## Calculated minimum optical phonon frequency and minimum direct gap for crystals of space group P-3m1

This brief covers 10 crystals of space group P-3m1. The minimum optical phonon frequency and minimum direct gap in the table come from my PBEsol calculations in GPAW.

| crystal | min. optical phonon at Γ (cm⁻¹) | minimum direct gap (eV) |
|---|---|---|
| K2AgI3 | 38.50 | 2.4 |
| LaScO3 | 78.18 | 2.9 |
| LaLuO3 | 59.51 | 4.0 |
| Sc2Se3 | 62.73 | 1.8 |
| MgPb2SeS2 | 50.55 | 0.7 |
| CaCu2Te2 | 28.77 | 1.1 |
| Ca2NF | -25.79 | 1.6 |
| Cs2ScCuCl6 | -25.42 | 1.7 |
| Sr2NiPtO6 | 62.79 | 1.1 |
| BaMg2As2 | 91.36 | 1.4 |

Of all entries, BaMg2As2 shows the highest minimum optical phonon frequency, 91.36 cm⁻¹. At the other end is Ca2NF, with -25.79 cm⁻¹. The minimum optical phonon frequency does not follow the minimum direct gap in any clear way here.

Negative entries in this table are imaginary frequencies. They show that the structure is not stable in this form. Whether each crystal here can actually be made is beyond what these calculations show. Some exist only on paper.